Each of the 9 point defects in crystals that contain molybdenum below is given with its distance to the site's neighbours and maximum gap near the Fermi level. These were calculated with PBE in Quantum ESPRESSO 7.5.

```
crystal,crystal structure,defect,mean distance to neighbours (Å),max. gap near the Fermi level (eV)
WMoO6,P4/mmm,"Nb-doped, cell of 32 atoms",1.9683,0.22
MoTeS,–,"25% P, sheet",2.4040,0.33
MoS2,–,"Bi-doped, sheet, cell of 36 atoms",2.7023,0.57
W3MoO12,Pmm2,"Nb-doped, cell of 32 atoms",1.9404,0.68
Mo2TeSeS2,–,"16.7% As, sheet",2.5818,1.12
TiV2MoO10,P4mm,"Cl-doped, cell of 28 atoms",2.4392,1.25
MoSeS,–,"8.33% Cl, sheet",2.5051,1.42
Li6MoGeO8,P2,12.5% F,2.1382,1.43
Ca2WMoO8,C2,12.5% N,1.8462,2.12
```

At 2.7023 Å, the distance to the site's neighbours of Bi-doped MoS2 is the largest here. The distance to the site's neighbours of Ca2WMoO8 with 12.5% N, 1.8462 Å, is the smallest. Knowing the distance to the site's neighbours of a crystal here says little about its maximum gap near the Fermi level.